Calculated minimum direct gap and ionisation energy of sheets that contain platinum

For 7 sheets that contain platinum, the minimum direct gap and ionisation energy listed here were obtained from calculations with HSE06@PBE, carried out in GPAW 26.7.0. Structural relaxation preceded these calculations and was carried out with r2SCAN+D3(BJ).

| crystal | form | minimum direct gap (eV) | ionisation energy (eV) |
|---|---|---|---|
| HfPtS4 | single layer | 2.07 | 6.553 |
| PtSnSe2S2 | single layer | 2.27 | 6.558 |
| HfPt2S6 | single layer | 2.50 | 6.777 |
| Pt2SnSe4S2 | single layer | 2.51 | 6.455 |
| PtSnS4 | single layer | 2.58 | 6.699 |
| PtSn2S6 | single layer | 2.79 | 6.926 |
| PtO2 | 4 layers | 3.50 | 8.026 |

In general, a larger minimum direct gap is accompanied by a higher ionisation energy, though the relation is not strict. The tendency does not hold for Pt2SnSe4S2 and PtSnSe2S2. With a minimum direct gap of 2.51 eV, Pt2SnSe4S2 lies above PtSnSe2S2 at 2.27 eV, yet the ionisation energy of Pt2SnSe4S2 is lower, with 6.455 eV against 6.558 eV. The values of ionisation energy lie between 6.455 eV, found for Pt2SnSe4S2, and 8.026 eV, found for PtO2.